Data on volume per atom and band gap for crystals that contain sodium

For 8 crystals that contain sodium, the volume per atom and band gap were calculated with r2SCAN+D3(BJ) using VASP and are given below.

```
crystal      structure  volume per atom (Å³)  band gap (eV)
NaGaS2           P-6m2                 24.30           0.00
Na4Ga4Se7S        P3m1                 25.64           0.00
NaBiS2          P4/mmm                 22.36           0.00
Na2Ga2TeSe3       P3m1                 28.12           0.00
NaAgICl         P4/mmm                 25.87           0.76
NaTlF2            R-3m                 15.96           2.76
RbNaF2            R-3m                 16.41           6.68
KNaF2             R-3m                 14.86           7.11
```

The 3 crystals that contain fluorine have a mean band gap of 5.52 eV, the others one of 0.15 eV. Crystals with a larger band gap tend to have a smaller volume per atom. NaAgICl departs from this trend: its band gap of 0.76 eV exceeds the 0.00 eV of NaBiS2, yet its volume per atom of 25.87 Å³ is larger than the 22.36 Å³ of NaBiS2.